This table holds the band gap, mean nearest-neighbour distance, work function and surface energy for 6 films that contain selenium. None of it is measured: the numbers were computed with PBEsol, using Quantum ESPRESSO 7.5.

| crystal | crystal structure | film | band gap (eV) | mean nearest-neighbour distance (Å) | work function (eV) | surface energy (J/m²) |
|---|---|---|---|---|---|---|
| Pb6SeS5(100) | C2/m | 6.3 Å | 0.0 | 2.857 | 4.215 | 0.665 |
| TeSe(110) | P4/mmm | 14.3 Å | 0.0 | 2.829 | 4.691 | 0.245 |
| PdSe2(010) | Pa-3 | 9.4 Å | 0.0 | 2.451 | 4.816 | 0.353 |
| Pd4Se(001) | P-42_1c | 8.5 Å | 0.0 | 2.445 | 4.847 | 1.447 |
| TlNi2Se2(101) | I4/mmm | 7.3 Å | 0.0 | 2.358 | 4.835 | 0.468 |
| PdSeS(100) | Pca2_1 | 11.5 Å | 0.0 | 2.272 | 4.639 | 0.648 |

Of all the entries, Pd4Se(001) has the highest surface energy, at 1.447 J/m², and TeSe(110) has the lowest, at 0.245 J/m². We see no clear connection between the surface energy and the mean nearest-neighbour distance in these crystals.